For 8 point defects in crystals that contain carbon, the defect formation energy and maximum shift of a host atom given below were calculated at the MACE-MPA-0 level using MACE.

| crystal | crystal structure | defect | defect formation energy (eV) | max. shift of a host atom (Å) |
|---|---|---|---|---|
| Nb2GaC | P6_3/mmc | C vacancy, cell of 31 atoms | 2.4 | 0.03 |
| Hf2Ti6CN7 | I4/mmm | N vacancy (site 2 of 3), cell of 31 atoms | 2.8 | 0.05 |
| Hf4C3N | Pm-3m | Hf vacancy (next to 6 C), cell of 31 atoms | 7.6 | 0.07 |
| Ti2SnC | P6_3/mmc | H interstitial, cell of 33 atoms | 0.2 | 0.11 |
| ScAl3C3 | P6_3/mmc | C vacancy (3-fold site), cell of 55 atoms | 0.9 | 0.16 |
| Si5CN8 | I-4 | Si-on-C antisite, cell of 56 atoms | -5.2 | 0.22 |
| C | I4_1/amd | H interstitial, −1% biaxial strain in the (001) plane, cell of 33 atoms | 3.8 | 0.31 |
| MoSi3C4 | Cm | Si-on-C antisite (site 8 of 8), cell of 32 atoms | 3.4 | 0.50 |

No clear relation between maximum shift of a host atom and defect formation energy is evident in this table. Only neutral defects are treated here, and the energies assume exchange of atoms with the pure elements.